## Calculated values of maximum shift of a host atom, outward shift of the neighbours and defect formation energy for oxygen vacancies in crystals that contain oxygen

Calculated maximum shift of a host atom, outward shift of the neighbours and defect formation energy of 13 oxygen vacancies in crystals that contain oxygen are collected in the table. All values were obtained with PBE in the unnamed code.

| crystal | crystal structure | defect | max. shift of a host atom (Å) | mean outward shift of neighbours (Å) | defect formation energy (eV) |
|---|---|---|---|---|---|
| WMoO6 | P4mm | O vacancy (next to 1 W), cell of 31 atoms | 0.52 | 0.521 | 3.1 |
| Zn3CdO4 | P3m1 | O vacancy (site 3 of 8), cell of 47 atoms | 0.32 | -0.163 | 3.8 |
| Ba3HfPb2O9 | P4/mmm | O vacancy (site 2 of 4), cell of 29 atoms | 0.19 | -0.026 | 2.6 |
| HfTi3O8 | Pm | O vacancy (site 2 of 8), cell of 23 atoms | 0.31 | -0.101 | 6.1 |
| V3Al3C4O4 | Pm | O vacancy (next to 3 V), cell of 27 atoms | 0.11 | -0.075 | 4.6 |
| Al4Bi2O9 | Pbam | O vacancy (site 3 of 4), cell of 29 atoms | 0.42 | -0.037 | 4.7 |
| Ba2SrTi3O9 | Pmm2 | O vacancy (site 5 of 6), cell of 29 atoms | 0.12 | 0.108 | 5.4 |
| Na2O | antifluorite | O vacancy, cell of 47 atoms | 0.13 | 0.134 | 4.6 |
| Ba2ScTaO6 | P4/mmm | O vacancy (next to 2 Sc), cell of 29 atoms | 0.19 | 0.093 | 5.4 |
| ZnRh2O4 | spinel | O vacancy, cell of 55 atoms | 0.30 | -0.151 | 2.7 |
| Lu4NbAlO10 | Cc | O vacancy (site 4 of 10), cell of 31 atoms | 0.23 | -0.153 | 5.9 |
| Ba3HfTi2O9 | Pmm2 | O vacancy (site 3 of 6), cell of 29 atoms | 0.31 | 0.312 | 5.5 |
| WO3 | P4/nmm | O vacancy (next to 2 W), cell of 31 atoms | 0.42 | 0.209 | 0.8 |

Across these crystals, the outward shift of the neighbours does not follow the defect formation energy in any clear way. Of the crystals in the table, the O vacancy in WMoO6 has the largest outward shift of the neighbours (0.521 Å) and the O vacancy in Zn3CdO4 the smallest outward shift of the neighbours (-0.163 Å).